The table lists the elastic constant C44 and lattice parameter a of 12 crystals of space group P-62m that contain germanium, calculated with PBEsol in the unnamed plane-wave code.

| crystal | C44 (GPa) | a (Å) |
|---|---|---|
| Zr6GeBi2 | 62.7 | 7.62 |
| W6Si2Ge | 111.5 | 7.07 |
| ZrTiGe | 102.7 | 7.05 |
| TiMoGe | 77.3 | 6.99 |
| TiNbGe | 103.2 | 6.85 |
| TiTaGe | 110.6 | 6.83 |
| TiVGe | 82.0 | 6.81 |
| AlFe6Ge2 | 33.0 | 6.79 |
| GaFe6Ge2 | 40.4 | 6.77 |
| ScNiGe | 92.7 | 6.31 |
| Fe6Ge2B | 124.8 | 6.23 |
| Fe6Ge2C | 133.6 | 6.22 |

In this table, the elastic constant C44 does not follow the lattice parameter a in any clear way. Of all entries, Zr6GeBi2 has the largest lattice parameter a, at 7.62 Å, and Fe6Ge2C the smallest, at 6.22 Å. The series TiVGe 6.81 Å, TiNbGe 6.85 Å, TiTaGe 6.83 Å differs only in one element, taken from successive periods of the same group. The lattice parameter a changes direction along the series. The lattice parameter a of TiVGe is 6.81 Å and that of AlFe6Ge2 is 6.79 Å, so the two are close in this respect. Their elastic constant C44, however, is 82.0 GPa and 33.0 GPa respectively.